All values in the table come from PBEsol calculations in VASP, and they cover the volume per atom and formation energy of 20 crystals that contain antimony.

\begin{tabular}{lrr}
\hline
crystal & volume per atom (Å³) & formation energy (eV/atom) \\
\hline
Pd4Bi3Sb (P-6m2) & 21.65 & -0.3482 \\
Al2Ga3InSb3As3 (P1) & 26.62 & -0.1820 \\
InCdSbSe (R3m) & 31.56 & -0.2862 \\
Lu3Sb2S (P-3m1) & 24.14 & -1.2870 \\
BiSbSe3 (Cc) & 26.91 & -0.2316 \\
KFe2Sb2 (I4/mmm) & 22.25 & -0.0767 \\
B3SbN2 (I-4m2) & 9.75 & -0.0370 \\
TaNbSb4 (P2/m) & 22.16 & -0.2634 \\
Ca3Au3SbAsP (P-6) & 20.92 & -0.8091 \\
Al6SbN5 (Cm) & 13.52 & -1.0045 \\
AlSb (I-4m2) & 22.75 & 0.0550 \\
GaIn3SbP3 (Amm2) & 26.09 & -0.1715 \\
Ga6Sb2As3P (P1) & 24.01 & -0.2401 \\
Cu3SbSe4 (I-42m) & 22.20 & -0.1614 \\
TlSb2 (P6/mmm) & 27.66 & 0.0448 \\
Sb2Se5 (Fdd2) & 29.86 & -0.0421 \\
VSbO4 (P4/nbm) & 11.62 & -1.9141 \\
Ni3Pt3Sb2 (P-4m2) & 14.55 & -0.1745 \\
In4BiSbP2 (Pm) & 30.47 & -0.0400 \\
BaSb2 (P2\_1/m) & 34.05 & -0.7350 \\
\hline
\end{tabular}

Between the formation energy and the volume per atom there is no clear connection in these results. The 4 crystals that contain indium have a mean volume per atom of 28.68 Å³, and the others one of 21.75 Å³. Take GaIn3SbP3 and Ni3Pt3Sb2. Their formation energy is almost equal (-0.1715 eV/atom against -0.1745 eV/atom), while their volume per atom differs clearly (26.09 Å³ against 14.55 Å³). Of all the crystals here, BaSb2 has the largest volume per atom (34.05 Å³) and B3SbN2 the smallest (9.75 Å³).

Keep in mind that some of these crystals exist only on paper, and the calculations say nothing about whether each one can be made.